The table lists ionisation energy, minimum direct gap and electron affinity for 8 single layers that contain tellurium. All values were calculated with vdW-DF-C09 in SIESTA.

```
crystal   ionisation energy (eV)  minimum direct gap (eV)  electron affinity (eV)
GeTe                       4.245                    0.919                   3.452
MoTe2                      5.005                    1.125                   3.880
GeBi2Te4                   5.239                    1.203                   4.170
BiSbTe3                    5.209                    1.087                   4.286
SnBi2Te4                   5.164                    0.999                   4.290
Bi2Te3                     5.368                    1.288                   4.298
PbBi2Te4                   5.436                    1.367                   4.308
SrBi2Te4                   5.633                    1.388                   4.355
```

- SrBi2Te4 has the largest electron affinity in the table, at 4.355 eV. GeTe has the smallest, at 3.452 eV.
- A tendency is seen: as the ionisation energy rises, the electron affinity mostly rises with it.
- The trend is not followed by GeBi2Te4 and SnBi2Te4. The ionisation energy of GeBi2Te4 is higher (5.239 eV, against 5.164 eV for SnBi2Te4), while the electron affinity of GeBi2Te4, at 4.170 eV, is smaller than the 4.290 eV of SnBi2Te4.